Using PySCF 2.15.1 with PW91, the ionisation energy and electron affinity were calculated for 6 films that contain tin, and the results are collected below. The structures used here are those obtained from an earlier relaxation with PBEsol.

| crystal | crystal structure | film | ionisation energy (eV) | electron affinity (eV) |
|---|---|---|---|---|
| SnC(001) | Pnnm | 3.5 Å | 4.19 | 4.1 |
| Sn3Te2Se(10-10) | P-3m1 | 15.1 Å | 4.22 | 4.1 |
| ZnSnAs2(110) | I-42d | 6.2 Å | 4.79 | 4.7 |
| GeSnTeSe(010) | R3m | 8.4 Å | 4.75 | 4.1 |
| SnS(110) | rock salt | 12.2 Å | 4.40 | 3.8 |
| SnSe2(110) | I-42d | 10.2 Å | 5.84 | 4.7 |

As a rule, though not without exception, the crystals with a larger electron affinity also show a higher ionisation energy. SnC(001) and SnS(110) run against this tendency. The electron affinity of SnC(001) is larger (4.1 eV against 3.8 eV), yet its ionisation energy is lower (4.19 eV against 4.40 eV). The ionisation energy ranges from 4.19 eV for SnC(001) to 5.84 eV for SnSe2(110).